This table collects calculated band gaps for 8 crystals that contain gallium. The calculations were carried out in VASP with TPSS. Prior to the calculations reported here, each structure was relaxed with PBEsol. The mean atomic mass is fixed by the formula, so it is not one of the calculated results.

```json
[
  {"crystal": "Ga2B3P5 (Imm2)", "mean atomic mass (u)": 32.7, "band gap (eV)": 0.42},
  {"crystal": "Ga3In3Sb2As4 (P3m1)", "mean atomic mass (u)": 91.4, "band gap (eV)": 0.00},
  {"crystal": "Al3GaO6 (R3)", "mean atomic mass (u)": 24.7, "band gap (eV)": 4.97},
  {"crystal": "GaPt2Sb (Pmn2_1)", "mean atomic mass (u)": 145.4, "band gap (eV)": 0.00},
  {"crystal": "Ga2CO (R-3m)", "mean atomic mass (u)": 41.9, "band gap (eV)": 0.00},
  {"crystal": "Ga2S3 (R-3c)", "mean atomic mass (u)": 47.1, "band gap (eV)": 0.76},
  {"crystal": "Ga3InSbAs3 (Cm)", "mean atomic mass (u)": 83.8, "band gap (eV)": 0.00},
  {"crystal": "GaB2Sb2As (Imm2)", "mean atomic mass (u)": 68.3, "band gap (eV)": 0.34}
]
```

The 4 crystals that contain antimony have a mean band gap of 0.09 eV, whereas the others have a mean of 1.54 eV. In most cases a higher mean atomic mass goes with a smaller band gap. GaB2Sb2As and Ga2CO are a case where the tendency fails, since GaB2Sb2As has the higher mean atomic mass (68.3 u compared with 41.9 u) but a band gap that is larger (0.34 eV compared with 0.00 eV).